## Results for crystals that contain gallium: electron–phonon coupling constant, phonon-limited resistivity at 300 K, volume per atom and elastic constant C44

Using the unnamed code at the PBEsol level, we obtain the electron–phonon coupling constant, phonon-limited resistivity at 300 K, volume per atom and elastic constant C44 of 9 crystals that contain gallium, listed in the table.

| crystal | electron–phonon coupling λ | resistivity from phonons at 300 K (μΩ cm) | volume per atom (Å³) | C44 (GPa) |
|---|---|---|---|---|
| GaNi (CsCl type) | 0.5 | 11.0 | 11.9 | 95 |
| Ta3GaRu2 (P4/mmm) | 0.8 | 50.7 | 15.9 | 71 |
| V2Ga (I4/mmm) | 0.4 | 28.1 | 13.5 | 119 |
| Hf2GaC (R-3m) | 0.3 | 15.8 | 15.8 | 90 |
| Ti2GaCu (P4/mmm) | 0.4 | 26.0 | 14.4 | 106 |
| TaGa3 (I4/mmm) | 0.2 | 27.6 | 15.4 | 77 |
| AlGaIr2 (P4/mmm) | 0.2 | 8.7 | 13.6 | 105 |
| GaRu (CsCl type) | 0.6 | 11.2 | 13.4 | 125 |
| Ti3GaC2 (P6_3/mmc) | 0.2 | 17.4 | 12.2 | 128 |

The largest value of the elastic constant C44 belongs to Ti3GaC2 (128 GPa) and the smallest to Ta3GaRu2 (71 GPa). Crystals with a higher elastic constant C44 mostly have a smaller volume per atom. A case that does not fit is the comparison of V2Ga (elastic constant C44 119 GPa, volume per atom 13.5 Å³) with GaNi (elastic constant C44 95 GPa, volume per atom 11.9 Å³), where the higher elastic constant C44 is accompanied by a larger volume per atom.